Calculated values of distance to the site's neighbours and substitution energy for 11 point defects in crystals that contain indium are given below. All runs used PBEsol in VASP.

```
crystal       crystal structure                      defect  mean distance to neighbours (Å)  substitution energy (eV)
GaIn2As3                   P3m1   P-doped, cell of 36 atoms                             2.54                      -0.1
GaInAsP                    P3m1  Hg-doped, cell of 32 atoms                             2.56                       0.9
Ga2In3N5                    R3m  Si-doped, cell of 30 atoms                             2.45                       3.5
GaInP2                       Cm  Ru-doped, cell of 32 atoms                             2.26                       1.7
GaInO3                      R3c  Si-doped, cell of 40 atoms                             1.84                      -1.1
AlGaIn4As2P4               C222  Sn-doped, cell of 24 atoms                             2.73                       1.3
AlGaIn2As4                  R3m  Cd-doped, cell of 32 atoms                             2.59                       0.9
Al2InAs3                   C222   P-doped, cell of 24 atoms                             2.44                      -0.2
Ga2In4As5P                 P3m1  Si-doped, cell of 36 atoms                             2.54                       1.3
In4AsP3                     R3m  Sn-doped, cell of 32 atoms                             2.58                       0.9
Y2InN3                   I4/mmm  Cd-doped, cell of 30 atoms                             2.49                       1.3
```

Of the crystals in the table, Sn-doped AlGaIn4As2P4 had the largest distance to the site's neighbours (2.73 Å) and Si-doped GaInO3 the smallest distance to the site's neighbours (1.84 Å). Comparing the distance to the site's neighbours with the substitution energy gave no clear pattern for this set. Neutral defects only. Energies are for atoms exchanged with the pure elements.